### A table of volume per atom and density for crystals that contain nickel

For 9 crystals that contain nickel we calculated the volume per atom and density with HSE06, using the unnamed code, and the results are collected in the table below.

```
crystal	volume per atom (Å³)	density (g/cm³)
BaNiF6 (R-3m)	13.755	4.68
SrNi2Ge2 (I4/mmm)	17.928	6.49
AlNi2 (I4/mmm)	11.272	7.09
V3Ni2 (I4/mmm)	11.805	7.60
Ni2B (I4/mcm)	8.505	8.34
Ni4AgSn2Sb (I4/mmm)	17.024	8.56
Ni4W (I4/m)	11.295	12.31
Ni2Ir2SiGe (P4mm)	12.562	13.27
FeNiPt2 (P4/mmm)	13.780	15.21
```

The volume per atom does not follow the density in any evident way here. Mean atomic mass in u divided by volume per atom in Å³, multiplied by 1.6605, gives the density in g/cm³. FeNiPt2 stands out with the highest density, 15.21 g/cm³, whereas the lowest value, 4.68 g/cm³, is found for BaNiF6.